**Crystals that contain indium compared by transverse speed of sound and bulk modulus**

The following table gives transverse speed of sound and bulk modulus for each of 16 crystals that contain indium, as calculated at the r2SCAN level in the unnamed plane-wave code.

<table>
<tr><th>crystal</th><th>structure</th><th>transverse speed of sound (km/s)</th><th>bulk modulus (GPa)</th></tr>
<tr><td>Sc3InN4</td><td>Pm-3m</td><td>5.2</td><td>205.7</td></tr>
<tr><td>Al3InO6</td><td>R-3</td><td>4.9</td><td>194.4</td></tr>
<tr><td>ScInSi2O7</td><td>C2</td><td>4.2</td><td>171.4</td></tr>
<tr><td>Sc3InO6</td><td>R3</td><td>4.1</td><td>186.3</td></tr>
<tr><td>Al2InAs2P</td><td>P3m1</td><td>3.2</td><td>73.2</td></tr>
<tr><td>TaInO4</td><td>P2/c</td><td>3.0</td><td>190.4</td></tr>
<tr><td>In3BAs2P2</td><td>R3m</td><td>2.5</td><td>69.9</td></tr>
<tr><td>In2AsN</td><td>P-4m2</td><td>2.3</td><td>87.0</td></tr>
<tr><td>Ga3InSb4</td><td>Amm2</td><td>2.3</td><td>49.4</td></tr>
<tr><td>In4SbAs2P</td><td>P3m1</td><td>2.2</td><td>54.8</td></tr>
<tr><td>Y2AlIn5</td><td>I4/mmm</td><td>2.1</td><td>61.8</td></tr>
<tr><td>InSb</td><td>wurtzite</td><td>2.0</td><td>42.1</td></tr>
<tr><td>LuIn3</td><td>Cu3Au type</td><td>1.7</td><td>62.1</td></tr>
<tr><td>LiInTe2</td><td>I-42d</td><td>1.6</td><td>26.1</td></tr>
<tr><td>In2Au2SeS3</td><td>C2</td><td>1.4</td><td>22.9</td></tr>
<tr><td>AlIn</td><td>R-3m</td><td>0.9</td><td>52.1</td></tr>
</table>

At the upper end of the bulk modulus column stands Sc3InN4 with 205.7 GPa. At the lower end stands In2Au2SeS3 with 22.9 GPa. When the crystals are compared pairwise, the one with the higher bulk modulus mostly has the higher transverse speed of sound too. Not every pair follows the rule. For LuIn3 the bulk modulus is 62.1 GPa and for Ga3InSb4 it is 49.4 GPa, yet the transverse speed of sound of LuIn3 (1.7 km/s) is lower than that of Ga3InSb4 (2.3 km/s). The 4 crystals that contain oxygen have a mean bulk modulus of 185.6 GPa, the others one of 67.3 GPa.